## Band gap, effective hole mass and mean nearest-neighbour distance across a set of crystals of space group Cm

Here we look at 12 crystals of space group Cm. For each one, the table gives the band gap, effective hole mass and mean nearest-neighbour distance, calculated with PBEsol using VASP.

```
crystal       band gap (eV)  hole mass (mₑ)  mean nearest-neighbour distance (Å)
CsK3Se6                0.71           1.373                                 2.79
Al7InSb7As             1.00           0.161                                 2.62
Cd3TeSeS               0.43           0.144                                 2.59
Ge2BiSbS5              0.32           0.319                                 2.54
Mg6Cd2SeS7             2.23           0.598                                 2.46
AlGa4InAs2P4           1.19           0.198                                 2.39
Be6Te5S                1.70           0.307                                 2.29
Li3AlGaInO6            3.34           1.206                                 2.00
Sc4InBN6               1.18           0.639                                 1.96
Ta3NbN4O4              2.00           1.078                                 1.94
LaSc5Al2O12            3.86           2.186                                 1.92
Y3AlSi6N8O6            2.35           1.797                                 1.76
```

There is a tendency in the table: where the mean nearest-neighbour distance is larger, the band gap is usually smaller. It is a tendency, not a strict law, so some crystals may not follow it. Mg6Cd2SeS7 does not follow this pattern. Its mean nearest-neighbour distance of 2.46 Å is larger than the 1.96 Å of Sc4InBN6, yet its band gap, 2.23 eV, is larger than that of Sc4InBN6 (1.18 eV). It helps to compare groups. Among the 4 crystals that contain oxygen, the band gap averages 2.89 eV, whereas the remaining crystals average 1.09 eV.